### Calculated maximum zone-centre phonon frequency without LO shift, minimum optical phonon frequency and lattice parameter a for crystals with the rutile structure

The table lists maximum zone-centre phonon frequency without LO shift, minimum optical phonon frequency and lattice parameter a for 13 crystals with the rutile structure. All values were calculated with SevenNet-0 in SevenNet.

<table>
<tr><th>crystal</th><th>max. phonon at Γ, no LO shift (cm⁻¹)</th><th>min. optical phonon at Γ (cm⁻¹)</th><th>a (Å)</th></tr>
<tr><td>SiO2</td><td>963.97</td><td>251</td><td>4.23</td></tr>
<tr><td>GeO2</td><td>775.76</td><td>159</td><td>4.48</td></tr>
<tr><td>RuO2</td><td>627.30</td><td>138</td><td>4.55</td></tr>
<tr><td>IrO2</td><td>676.11</td><td>125</td><td>4.55</td></tr>
<tr><td>SnO2</td><td>698.98</td><td>109</td><td>4.83</td></tr>
<tr><td>MgF2</td><td>466.90</td><td>100</td><td>4.68</td></tr>
<tr><td>FeF2</td><td>364.60</td><td>79</td><td>4.80</td></tr>
<tr><td>MnF2</td><td>404.18</td><td>72</td><td>4.97</td></tr>
<tr><td>ZnF2</td><td>475.70</td><td>66</td><td>4.80</td></tr>
<tr><td>TaO2</td><td>605.65</td><td>57</td><td>4.99</td></tr>
<tr><td>PdF2</td><td>310.50</td><td>42</td><td>4.96</td></tr>
<tr><td>VO2</td><td>583.13</td><td>15</td><td>4.59</td></tr>
<tr><td>TiO2</td><td>743.14</td><td>-86</td><td>4.65</td></tr>
</table>

The largest lattice parameter a belongs to TaO2, at 4.99 Å. The smallest belongs to SiO2, at 4.23 Å. The trend is negative. A larger lattice parameter a usually comes with a lower maximum zone-centre phonon frequency without LO shift. TaO2 and FeF2 form an exception. TaO2 has a larger lattice parameter a (4.99 Å against 4.80 Å). Its maximum zone-centre phonon frequency without LO shift is higher all the same (605.65 cm⁻¹ against 364.60 cm⁻¹). Mean lattice parameter a: 4.61 Å for the 8 crystals that contain oxygen, 4.84 Å for all others. In the table below, a negative frequency denotes an imaginary one. A structure with an imaginary frequency is not stable in this form.